This table lists the lattice parameter c and elastic constant C11 of 9 crystals with the wurtzite structure. All values were calculated with SevenNet-0 in SevenNet.

```
crystal	c (Å)	C11 (GPa)
BeO	4.40	404.1
BeS	5.63	173.1
AlP	6.36	129.2
BeSe	6.04	118.9
SiGe	6.59	117.0
ZnS	6.31	114.7
CuH	4.56	107.4
BeTe	6.60	78.5
InSb	7.71	54.7
```

For BeO the elastic constant C11 is 404.1 GPa. No crystal in the table goes above that. For InSb it is 54.7 GPa, and none goes below. A rough rule holds in this set. A higher elastic constant C11 tends to come with a smaller lattice parameter c. Treat it as a tendency only. Here is a case that breaks the rule. AlP has an elastic constant C11 of 129.2 GPa, CuH one of 107.4 GPa. So the elastic constant C11 is higher for AlP. Its lattice parameter c is 6.36 Å, though, and that is larger than 4.56 Å for CuH. Now follow one group of the periodic table: BeO 404.1 GPa, BeS 173.1 GPa, BeSe 118.9 GPa, BeTe 78.5 GPa. Only one element changes, moving down the group. The elastic constant C11 falls at each step. Compare two groups. Group one: the 4 crystals that contain beryllium, with a mean elastic constant C11 of 193.7 GPa. Group two: the rest, with 104.6 GPa.